Crystals that contain fluorine: volume per atom and shear modulus

The table below lists the volume per atom and shear modulus of 7 crystals that contain fluorine, all calculated with PBEsol+D3 in SIESTA 5.4.2.

| crystal | structure | volume per atom (Å³) | shear modulus (GPa) |
|---|---|---|---|
| Rb4ClF3 | Pm-3m | 25.95 | 13 |
| KPbF3 | cubic perovskite | 21.20 | 13 |
| CsNaGeF6 | F-43m | 16.77 | 16 |
| CaCdF4 | Pmmn | 13.16 | 35 |
| Ca4H3F5 | P-43m | 13.01 | 38 |
| Ca4H7F | P-43m | 12.69 | 34 |
| Ag2SiF6 | Fm-3m | 12.00 | 18 |

Averaged over the 3 crystals that contain calcium, the shear modulus is 36 GPa. For the remainder the average is 15 GPa. Taken across the table, the crystals with the higher shear modulus mostly show the smaller volume per atom. CaCdF4 goes against this: its shear modulus is higher than that of Ag2SiF6 (35 GPa against 18 GPa), yet its volume per atom is larger (13.16 Å³ against 12.00 Å³).